Results for crystals that contain platinum: volume per atom, formation energy and maximum atomic spin moment

We calculated the volume per atom, formation energy and maximum atomic spin moment of 7 crystals that contain platinum with PBE, using VASP 6.6.1, and collected the results in this table.

```
crystal              volume per atom (Å³)  formation energy (eV/atom)  max. spin moment of an atom (μB)
FePt3 (P4/mmm)                       14.9                      −0.212                               3.3
FeCo2Pt3 (Pmmm)                      13.7                      −0.137                               3.0
Zn5FePt6B3 (Cmcm)                    13.5                      −0.220                               3.0
FeNi2Pt (P2/m)                       12.6                      −0.097                               2.9
Fe9CoPt2 (P4/mmm)                    12.6                      −0.062                               2.8
Fe5Co4Ni3Pt2 (P4mm)                  12.1                      −0.039                               2.8
NiPt6B3 (Cm)                         12.6                      −0.186                               0.0
```

The volume per atom ranges from 12.1 Å³ for Fe5Co4Ni3Pt2 up to 14.9 Å³ for FePt3. On the whole, a larger volume per atom goes along with a larger maximum atomic spin moment in this table. Compare NiPt6B3 with Fe5Co4Ni3Pt2. Although the volume per atom of NiPt6B3 is larger (12.6 Å³ against 12.1 Å³), its maximum atomic spin moment is smaller, at 0.0 μB against 2.8 μB. The 3 crystals that contain nickel have a mean volume per atom of 12.4 Å³, the others one of 13.7 Å³.